Calculated change in volume per atom, distance to the site's neighbours and substitution energy for point defects in crystals that contain oxygen

Here are 9 point defects in crystals that contain oxygen with their change in volume per atom, distance to the site's neighbours and substitution energy. The values were calculated with PBEsol, using VASP 6.6.1.

| crystal | crystal structure | defect | change in volume (%) | mean distance to neighbours (Å) | substitution energy (eV) |
|---|---|---|---|---|---|
| K3TaO8 | I-42m | Rb-doped, cell of 24 atoms | 2.27 | 2.807 | 0.048 |
| CaCuO2 | P4/mmm | Sr-doped, cell of 32 atoms | 1.63 | 2.559 | 0.362 |
| ScAuO2 | R-3m | Pb-doped, cell of 28 atoms | 4.30 | 2.438 | 7.461 |
| MgSiO3 | R-3 | Li-doped, cell of 40 atoms | −0.07 | 2.144 | 3.473 |
| ZrO2 | Pca2_1 | Hf-doped, cell of 24 atoms | −0.37 | 2.137 | −0.337 |
| MgSnO3 | R-3 | Ga-doped, cell of 40 atoms | 0.54 | 2.058 | 3.241 |
| TaNbO5 | Pm | Hf-doped, cell of 28 atoms | 1.19 | 2.056 | 0.333 |
| GeSn3O8 | Cmmm | Nb-doped, cell of 24 atoms | 0.61 | 2.017 | −2.485 |
| Sr2TaAlO6 | C2/m | Si-doped, cell of 40 atoms | −1.17 | 1.819 | 2.772 |

There is a tendency for a larger change in volume per atom to go with a larger distance to the site's neighbours. It is a tendency, not a strict rule. An example that does not fit is Hf-doped TaNbO5, whose change in volume per atom of 1.19 % is larger than the −0.07 % of Li-doped MgSiO3, while its distance to the site's neighbours, at 2.056 Å, is smaller than the 2.144 Å of Li-doped MgSiO3. The distance to the site's neighbours ranges from 1.819 Å for Si-doped Sr2TaAlO6 up to 2.807 Å for Rb-doped K3TaO8.

Each defect is neutral, and its energy is counted relative to the pure elements for any atoms added or removed.